Listed are 19 point defects in crystals that contain tantalum together with their distance to the site's neighbours and change in volume per atom. The values were calculated in VASP with PBE+D3(BJ).

\begin{tabular}{lrrrr}
\hline
crystal & crystal structure & defect & mean distance to neighbours (Å) & change in volume (\%) \\
\hline
TaMoS4 & P-6m2 & 25\% As, −1.2\% biaxial strain in the (0001) plane & 2.787 & 4.893 \\
TaSbSe2S2 & P-6m2 & 12.5\% I & 3.132 & 4.886 \\
TaReMo2S8 & Imm2 & 12.5\% Sb & 2.788 & 4.185 \\
Ta3NbSe8 & P-6m2 & 12.5\% I & 2.802 & 3.873 \\
TaW2MoSe8 & P3m1 & 12.5\% Bi & 2.764 & 2.343 \\
TaWSeS3 & P3m1 & In-doped, cell of 24 atoms & 2.581 & 2.305 \\
TaS2 & R-3m & Cl-doped, cell of 24 atoms & 2.606 & 1.376 \\
Ta2PdSe2S4 & Cm & 16.7\% Hf & 2.635 & 1.060 \\
TaWSe2S2 & P-6m2 & Br-doped, cell of 24 atoms & 2.627 & 0.295 \\
Ta2Mo2TeS7 & Cm & 7.14\% As & 2.558 & 0.112 \\
TaWS4 & P-6m2 & P-doped, cell of 24 atoms & 2.454 & -0.096 \\
Ta2W2TeSe7 & Cm & Cl-doped, cell of 24 atoms & 2.524 & -0.333 \\
TaMoSe4 & P-6m2 & Cl-doped, cell of 24 atoms & 2.560 & -0.417 \\
TaAsCl & P-6m2 & S-doped, cell of 24 atoms & 2.436 & -0.426 \\
TaMoTeSe3 & P3m1 & Bi-doped, cell of 24 atoms & 3.044 & -0.741 \\
Ta2ZnS4 & P-3m1 & Ni-doped, cell of 28 atoms & 2.421 & -1.268 \\
Ta2Mo2Se7S & P3m1 & 14.3\% As & 2.550 & -1.388 \\
TaNbS4 & P-6m2 & P-doped, cell of 24 atoms & 2.478 & -1.514 \\
TaWTe2Se2 & P3m1 & P-doped, cell of 24 atoms & 2.451 & -1.709 \\
\hline
\end{tabular}

In general, a larger distance to the site's neighbours goes together with a larger change in volume per atom in this set, although the relation is not strict. The tendency does not hold for Bi-doped TaMoTeSe3 and In-doped TaWSeS3. With a distance to the site's neighbours of 3.044 Å, Bi-doped TaMoTeSe3 exceeds In-doped TaWSeS3 (2.581 Å) in this respect, but its change in volume per atom of -0.741 % is smaller than that of In-doped TaWSeS3, which is 2.305 %.

For In-doped TaWSeS3 and Cl-doped TaMoSe4 the distance to the site's neighbours is nearly identical (2.581 Å and 2.560 Å), while the change in volume per atom differs noticeably (2.305 % and -0.417 %). At the upper end of the distance to the site's neighbours values stands TaSbSe2S2 with 12.5% I, with 3.132 Å. At the lower end stands Ni-doped Ta2ZnS4, with 2.421 Å.